## Overview of mean nearest-neighbour distance and surface energy for films with (111) faces that contain copper

Below are 7 films with (111) faces that contain copper with their mean nearest-neighbour distance and surface energy. All values were calculated with MEAM in LAMMPS 22 Jul 2025.

```
crystal     crystal structure    film  mean nearest-neighbour distance (Å)  surface energy (J/m²)
NiCu2(111)           fluorite   9.3 Å                               2.3311                  0.942
Cu(111)                   fcc  12.6 Å                               2.5249                  1.169
NiCu3(111)         Cu3Au type   6.1 Å                               2.4969                  1.240
Cu3Pd(111)         Cu3Au type   4.2 Å                               2.4606                  1.278
CoCu3(111)         Cu3Au type   6.1 Å                               2.5073                  1.284
Cu3Pt(111)         Cu3Au type   8.5 Å                               2.5601                  1.373
Ni3Cu(111)         Cu3Au type   4.0 Å                               2.4430                  1.442
```

The surface energy is highest for Ni3Cu(111), at 1.442 J/m², and lowest for NiCu2(111), at 0.942 J/m². As far as this table goes, knowing the mean nearest-neighbour distance of a crystal tells you little about its surface energy.